Data set: degree of spin polarisation near the Fermi level and volume per atom of crystals that contain molybdenum

We calculate the degree of spin polarisation near the Fermi level and volume per atom of 11 crystals that contain molybdenum with PBEsol, running VASP 6.6.1, and collect the results in this table.

| crystal | structure | degree of spin polarisation (%) | volume per atom (Å³) |
|---|---|---|---|
| La2MoN2O2 | P-6m2 | 31.37 | 14.8 |
| RhMoS2O2 | Cmmm | 21.71 | 13.9 |
| TiCr2MoN4 | P2/m | 17.62 | 9.0 |
| FeMo | Cmme | 0.89 | 13.3 |
| PdMoSi | half-Heusler | 36.29 | 16.7 |
| CoAgMo6 | Pm-3 | 20.11 | 14.8 |
| AlFe2Mo | Heusler | 81.57 | 12.1 |
| CoW2Mo | Heusler | 19.88 | 14.3 |
| MnCoMo2Ge2 | P3m1 | 0.04 | 13.6 |
| CoNi2Mo2 | I4mm | 48.77 | 12.4 |
| MnMo2B2 | P4/mbm | 4.19 | 10.4 |

Knowing the degree of spin polarisation near the Fermi level of a crystal here tells little about its volume per atom. AlFe2Mo has the highest degree of spin polarisation near the Fermi level in the table, at 81.57 %, and MnCoMo2Ge2 has the lowest, at 0.04 %.